The numbers below are calculated, not measured: density of states near the Fermi level, volume per atom and formation energy for 15 crystals that contain germanium, obtained with r2SCAN in the unnamed code. The mean atomic mass column needs no calculation at all, since the formula fixes it.

| crystal | structure | mean atomic mass (u) | DOS within 0.2 eV of the Fermi level (states/eV per atom) | volume per atom (Å³) | formation energy (eV/atom) |
|---|---|---|---|---|---|
| Ge5Sn3 | Pm | 89.91 | 0.0 | 27.23 | 0.0592 |
| Mn4GeTe5 | R-3m | 93.04 | 0.1 | 25.56 | -0.3965 |
| Ni4SiGe3 | Pm | 60.09 | 0.3 | 12.95 | -0.3092 |
| LaInGe | P6_3/mmc | 108.79 | 0.3 | 26.36 | -0.6642 |
| IrGe | C2/m | 132.43 | 0.3 | 16.03 | -0.2089 |
| ZrTiSi2Ge2 | C2 | 56.75 | 0.3 | 16.19 | -0.4489 |
| TiGe2 | Fddd | 64.38 | 0.3 | 15.82 | -0.3987 |
| LiZnGe | P6_3mc | 48.32 | 0.3 | 16.23 | -0.2046 |
| Ta2SiGe | Cmmm | 115.65 | 0.4 | 16.12 | -0.1403 |
| Ta4Si3Ge | Pmmm | 110.09 | 0.4 | 15.84 | -0.1765 |
| HfTa2Nb2Ge5 | R3m | 108.94 | 0.4 | 18.32 | -0.1726 |
| Ta2Si3Ge3C2 | R3m | 68.81 | 0.5 | 15.94 | 0.3482 |
| ZrTaGe2 | R-3m | 104.36 | 0.5 | 19.06 | -0.4164 |
| Hf3CoPd2Ge3 | Amm2 | 113.90 | 0.5 | 16.18 | -0.7291 |
| Ru3Ge | P6_3/mmc | 93.96 | 1.4 | 13.74 | 0.1410 |

If you compare the volume per atom column with the formation energy column, there is no clear pattern between them in this set.